**Calculated defect formation energy, maximum shift of a host atom, density of states near the Fermi level and outward shift of the neighbours of point defects in crystals that contain germanium**

I calculated the defect formation energy, maximum shift of a host atom, density of states near the Fermi level and outward shift of the neighbours of 10 point defects in crystals that contain germanium with PBE, running GPAW 26.7.0, and set out the values in the table below.

| crystal | crystal structure | defect | defect formation energy (eV) | max. shift of a host atom (Å) | DOS within 0.4 eV of the Fermi level (states/eV per atom) | mean outward shift of neighbours (Å) |
|---|---|---|---|---|---|---|
| Zr4ZnGeC2 | P-6m2 | Zn vacancy, cell of 31 atoms | 1.514 | 0.07 | 0.513 | 0.0 |
| Si7Ge | R3 | Ge-on-Si antisite (site 1 of 3), cell of 32 atoms | -1.266 | 0.06 | 0.123 | 0.1 |
| Nb3Ge | Pm-3n | Ge vacancy, cell of 31 atoms | 4.353 | 0.02 | 1.129 | 0.0 |
| W3Si4Ge2 | Fmm2 | Ge-on-Si antisite (next to 5 Si and 5 W), cell of 27 atoms | 0.636 | 0.03 | 0.191 | 0.0 |
| SiGe4C | P3m1 | Si-on-Ge antisite (site 3 of 4), cell of 24 atoms | -0.082 | 0.05 | 0.111 | 0.0 |
| Ge5C | C2/m | Ge vacancy (site 4 of 5), cell of 23 atoms | 1.291 | 0.73 | 0.258 | -0.4 |
| SnGeSiC | P3m1 | Si-on-Ge antisite, cell of 36 atoms | -0.096 | 0.03 | 0.086 | 0.0 |
| SiGe7 | Cm | Ge vacancy (site 6 of 7), cell of 31 atoms | 2.166 | 0.35 | 0.153 | -0.2 |
| Si4Ge3C | Amm2 | C vacancy, cell of 31 atoms | 0.395 | 0.29 | 0.245 | 0.0 |
| Si2Ge3Sn | P3m1 | Ge-on-Si antisite (site 2 of 2), cell of 24 atoms | -0.127 | 0.05 | 0.082 | 0.0 |

On the whole, crystals with a higher defect formation energy also have a higher density of states near the Fermi level, although the rule is not without exceptions. A counterexample: the Si-on-Ge antisite in SnGeSiC (defect formation energy -0.096 eV, density of states near the Fermi level 0.086 states/eV per atom) and the Ge-on-Si antisite in Si7Ge (defect formation energy -1.266 eV, density of states near the Fermi level 0.123 states/eV per atom). The defect formation energy of the Si-on-Ge antisite in SnGeSiC is higher, yet its density of states near the Fermi level is lower. Of the crystals in the table, the Ge vacancy in Nb3Ge has the highest density of states near the Fermi level, 1.129 states/eV per atom, and the Ge-on-Si antisite in Si2Ge3Sn the lowest, 0.082 states/eV per atom.